Computed minimum direct gaps for crystals that contain hafnium

For 18 crystals that contain hafnium, the minimum direct gaps given below were obtained from G0W0@PBE calculations carried out in VASP. All values refer to crystal structures that had been relaxed with r2SCAN in an earlier step. The mean atomic mass is included for reference. It is derived from the formula rather than from the calculations.

| crystal | structure | mean atomic mass (u) | minimum direct gap (eV) |
|---|---|---|---|
| HfGeO4 | P6_3mc | 52.52 | 6.9 |
| SrCaHf2O6 | Imm2 | 58.07 | 5.9 |
| SrHfO3 | cubic perovskite | 62.82 | 5.7 |
| CaHfO3 | cubic perovskite | 53.31 | 5.5 |
| HfO2 | rutile | 70.16 | 5.5 |
| HfTiO4 | Pc | 48.39 | 4.7 |
| Zr2HfTiO8 | P2 | 44.73 | 4.7 |
| Hf2GeSnO8 | Cm | 56.36 | 4.7 |
| BaHf2PbO6 | Pmm2 | 79.75 | 4.6 |
| HfSnO4 | P4/nbm | 60.20 | 4.6 |
| Zr2HfSiO8 | Pm | 43.08 | 4.5 |
| Hf2SnO6 | P-3m1 | 63.52 | 4.4 |
| HfTi3O8 | Cm | 37.51 | 4.1 |
| Hf3TiO8 | P-4m2 | 59.28 | 4.0 |
| BaHfSO2 | P4/mmm | 75.98 | 3.5 |
| HfGe3O8 | P2/m | 43.70 | 3.4 |
| HfGeO4 | R-3m | 52.52 | 3.2 |
| Hf2NiPtGe2 | P-4m2 | 126.00 | 1.1 |

Minimum direct gap and mean atomic mass do not appear to be related in any clear way here. No crystal in the table exceeds the minimum direct gap of HfGeO4 (P6_3mc) (6.9 eV), and none falls below that of Hf2NiPtGe2 (1.1 eV).